## Calculated maximum shift of a host atom and maximum gap near the Fermi level across point defects in crystals that contain tellurium

Below are 8 point defects in crystals that contain tellurium. For each one the table gives the maximum shift of a host atom and maximum gap near the Fermi level, as calculated with optB88-vdW in CP2K.

| crystal | crystal structure | defect | max. shift of a host atom (Å) | max. gap near the Fermi level (eV) |
|---|---|---|---|---|
| Sb4Te2Se3S | Cm | Te-on-Se antisite (site 1 of 3), cell of 30 atoms | 0.08 | 0.23 |
| Pb4TeSe3 | Cmmm | Se vacancy (site 2 of 2), cell of 31 atoms | 0.15 | 0.25 |
| BaTe | CsCl type | Te interstitial, cell of 33 atoms | 0.84 | 0.32 |
| BiSb3Te6 | R3m | Sb vacancy (site 2 of 3), cell of 29 atoms | 0.16 | 0.35 |
| Sb2TeSe2 | R3m | Sb vacancy (next to 6 Se), cell of 34 atoms | 0.14 | 0.45 |
| W2Te2SeS | P3m1 | H interstitial, cell of 25 atoms | 0.09 | 0.46 |
| GeBi2Te4 | R-3m | Bi-on-Te antisite (3-fold site), cell of 28 atoms | 0.14 | 0.50 |
| GeSn2Te2Se | P3m1 | Sn vacancy (next to 6 Te), cell of 23 atoms | 0.45 | 0.61 |

There is no obvious link between maximum shift of a host atom and maximum gap near the Fermi level among these crystals.